Bulk modulus, mean nearest-neighbour distance, formation energy and Young's modulus for a set of crystals that contain tin

This table gives calculated values of bulk modulus, mean nearest-neighbour distance, formation energy and Young's modulus for 11 crystals that contain tin. The calculations were done with MACE-MPA-0 in MACE.

```
crystal	structure	bulk modulus (GPa)	mean nearest-neighbour distance (Å)	formation energy (eV/atom)	Young's modulus (GPa)
ZrSi4GeSn2O16	Fmmm	214	1.87	-2.2828	292.4
Si4Sn5C3	Cm	72	2.08	0.4031	66.0
CuPdSn2	P-3m1	81	2.70	-0.2701	60.9
HfSi2SnO8	P1	33	1.76	-2.6747	51.9
SiSn6O8	F-43m	25	1.96	-1.7354	28.9
Si2SnS3O3	P1	33	1.84	-1.4036	47.1
Si2SnCO8	C2	33	1.57	-2.0408	69.6
MnPtSn	P4_2/mmc	113	2.72	-0.2923	88.4
Mn3Cu3Sn2	P-3m1	39	2.64	0.0672	84.9
ScAuSn	half-Heusler	82	2.83	-0.7546	91.2
Si2GeSnO8	Pm	228	1.85	-2.1954	349.2
```

Of the crystals in the table, ScAuSn has the largest mean nearest-neighbour distance, at 2.83 Å, and Si2SnCO8 has the smallest, at 1.57 Å. There is a tendency here: the larger the mean nearest-neighbour distance, the higher the formation energy. It does not hold for every pair. Compared with Si4Sn5C3, ScAuSn has the larger mean nearest-neighbour distance (2.83 Å against 2.08 Å), yet its formation energy of -0.7546 eV/atom is lower than the 0.4031 eV/atom of Si4Sn5C3. We see this again for ZrSi4GeSn2O16 and Si2SnS3O3. Here ZrSi4GeSn2O16 has the larger mean nearest-neighbour distance, 1.87 Å compared with 1.84 Å for Si2SnS3O3. Even so, its formation energy is lower, at -2.2828 eV/atom as opposed to -1.4036 eV/atom.